**Elastic constant C13 and Young's modulus of crystals of three elements**

Using UPET and PET-OMat-S, we calculated the elastic constant C13 and Young's modulus of 7 crystals of three elements, and the table that follows lists them for each crystal.

```
crystal   structure  C13 (GPa)  Young's modulus (GPa)
Ga2NiTe4      P-42m       25.8                     31
AlInS3          R3c       46.2                     91
Cr5AlSi4     P4/mmm      108.5                     95
ScNbGe4        I422       54.4                    106
LaMn4In8     I4/mmm      134.3                    126
WSeO6        P4/mmm      -10.3                    267
TiCrC2       P4/mmm       86.3                    367
```

As for the Young's modulus, the two ends of the range are marked by TiCrC2 with 367 GPa and by Ga2NiTe4 with 31 GPa. For this set of crystals, the Young's modulus neither rises nor falls in any recognisable way with the elastic constant C13.